For 13 crystals of space group R32 we have calculated the density of states near the Fermi level, volume per atom and density with PBEsol, using GPAW, and the results are collected in the following table. The mean atomic mass needs no calculation of this kind, since the formula determines it.

| crystal | DOS within 0.2 eV of the Fermi level (states/eV per atom) | volume per atom (Å³) | density (g/cm³) | mean atomic mass (u) |
|---|---|---|---|---|
| LaTi2BiO6 | 0.4 | 12.024 | 7.45 | 53.96 |
| Ti2TaN3 | 0.7 | 9.929 | 8.88 | 53.12 |
| VFeO3 | 0.9 | 9.769 | 5.26 | 30.96 |
| Al2SnPbO6 | 0.1 | 10.673 | 7.40 | 47.59 |
| Nb3V3Si2 | 1.4 | 14.484 | 6.99 | 60.96 |
| Nb3Ga2W3 | 1.0 | 15.925 | 12.64 | 121.21 |
| Hf3Nb3Si2 | 1.2 | 17.528 | 10.31 | 108.79 |
| Ta3Nb3Pb2 | 1.2 | 18.660 | 13.75 | 154.50 |
| Ta3Nb3Si2 | 1.1 | 16.258 | 11.21 | 109.72 |
| Ta3Nb3Sn2 | 1.3 | 18.162 | 12.10 | 132.37 |
| Ta3Nb3Ge2 | 1.2 | 16.681 | 12.03 | 120.85 |
| BaNbAl2O6 | 0.5 | 10.830 | 5.83 | 38.02 |
| Cr3Mo3Sn2 | 0.8 | 14.801 | 9.55 | 85.16 |

Of all the crystals in the table, Ta3Nb3Pb2 has the largest volume per atom, 18.660 Å³, and VFeO3 the smallest, 9.769 Å³. A higher mean atomic mass mostly goes together with a larger volume per atom in this table, although some crystals depart from this. Exceptions exist, and Nb3Ga2W3 and Hf3Nb3Si2 provide one. Although Nb3Ga2W3 has the higher mean atomic mass of the two, 121.21 u against 108.79 u, its volume per atom of 15.925 Å³ is smaller than that of Hf3Nb3Si2, 17.528 Å³. The comparison of Ti2TaN3 with BaNbAl2O6 likewise runs against the trend. The mean atomic mass of Ti2TaN3 is higher (53.12 u versus 38.02 u), but its volume per atom of 9.929 Å³ is smaller than the 10.830 Å³ of BaNbAl2O6. It is useful to split the table. The 4 crystals that contain oxygen average 10.824 Å³ in volume per atom, while the others average 15.825 Å³.